**Crystals of three elements: band gaps**

Listed below are 16 crystals of three elements together with their band gaps. The values come from LDA calculations performed in GPAW 26.7.0. Before these calculations, all structures were relaxed with r2SCAN. The mean atomic mass given in the table is derived from the composition alone.

| crystal | structure | mean atomic mass (u) | band gap (eV) |
|---|---|---|---|
| Nb7NiSi8 | Pm | 58.4 | 0.000 |
| Mn5FeGe2 | Amm2 | 59.5 | 0.000 |
| Ba3SnO4 | I4/mmm | 74.3 | 0.000 |
| CdPbAs2 | Aem2 | 117.4 | 0.000 |
| ZnCd3Se4 | P2_1 | 89.8 | 0.441 |
| SiSn3O8 | P2/m | 42.7 | 1.167 |
| NaTaN2 | R-3m | 58.0 | 1.234 |
| GaAsS4 | I-4 | 45.5 | 1.649 |
| In6WO12 | R-3 | 56.0 | 1.948 |
| Sr2TiO4 | I4/mmm | 41.0 | 1.963 |
| Al3InN4 | Pm | 31.5 | 2.154 |
| Al6AsN5 | P31m | 25.6 | 2.856 |
| Ca2SF2 | P-3m1 | 30.0 | 3.293 |
| Si3SnO8 | Immm | 27.6 | 3.698 |
| SrHfO3 | I4/mcm | 62.8 | 3.957 |
| Sc2Si2O7 | C2/m | 23.5 | 4.237 |

There is a general tendency for the band gap to decrease as the mean atomic mass increases, with some departures from it. One departure concerns SrHfO3 and SiSn3O8. The mean atomic mass is 62.8 u for SrHfO3 and 42.7 u for SiSn3O8, while the band gap is 3.957 eV and 1.167 eV respectively, so the band gap of SrHfO3 is larger despite the higher mean atomic mass.

Band gaps calculated with LDA are usually smaller than measured ones.